**Band gap and effective electron mass across crystals that contain nitrogen**

The table below lists band gap and effective electron mass for 6 crystals that contain nitrogen. These are calculated values, obtained with LDA using FLEUR. All structures used here come from an earlier relaxation with PBEsol. Keep in mind that the average atomic mass is simply worked out from the formula and involves no calculation of the crystal.

```
crystal	mean atomic mass (u)	band gap (eV)	electron mass (mₑ)
YGaInN3 (P3m1)	52.58	1.22	0.2
YGa2N3 (Immm)	45.06	0.95	0.1
Ge3N4 (Fd-3m)	39.13	2.06	0.4
AlIn4N5 (I4/mmm)	55.63	0.35	0.1
Ga3AlN4 (Pm)	36.52	2.42	0.2
Y2Ga3N5 (R-3m)	45.70	1.19	0.3
```

Looking at the band gap, the range runs from 0.35 eV for AlIn4N5 up to 2.42 eV for Ga3AlN4. Crystals with a higher mean atomic mass tend to have a smaller band gap, though this is a tendency rather than a strict rule. An example that does not fit is YGaInN3 against YGa2N3: 52.58 u against 45.06 u in mean atomic mass, but 1.22 eV against 0.95 eV in band gap, so the band gap of YGaInN3 is larger.